## Calculated Debye temperature, shear modulus and mean nearest-neighbour distance of crystals of three elements

This table gives the Debye temperature, shear modulus and mean nearest-neighbour distance of 12 crystals of three elements. The figures were calculated, using SevenNet-l3i5 within SevenNet.

```
crystal     structure  elastic Debye temperature (K)  shear modulus (GPa)  mean nearest-neighbour distance (Å)
MoTeO6           P4mm                            630                100.0                               1.8801
Zr2HfN3          C2/m                            530                123.9                               2.2613
CdSnAs2          R-3m                            202                 20.0                               2.8598
Ta6SnSb          Pm-3                            244                 54.7                               2.7315
YNiSb    half-Heusler                            268                 34.5                               2.7544
TaCo2Ir        P4/mmm                            300                 69.0                               2.6349
AlW4S8          F-43m                            270                 32.5                               2.3452
Pd4SiGe        Pmc2_1                            217                 24.3                               2.4581
Mg5Te4S           R3m                            206                 13.2                               2.7069
Hf3VN4          Pm-3m                            444                105.1                               2.2414
NiRuGe2        Pmn2_1                            324                 48.4                               2.4277
Ge2SnO6            C2                            261                 16.5                               1.7858
```

The highest shear modulus in the table belongs to Zr2HfN3, at 123.9 GPa, and the lowest to Mg5Te4S, at 13.2 GPa. There is a tendency, rather than a strict rule, for a higher shear modulus to accompany a higher Debye temperature. Compare Ta6SnSb with AlW4S8. The shear modulus is 54.7 GPa for Ta6SnSb and 32.5 GPa for AlW4S8, so Ta6SnSb has the higher shear modulus, but its Debye temperature is lower: 244 K against 270 K.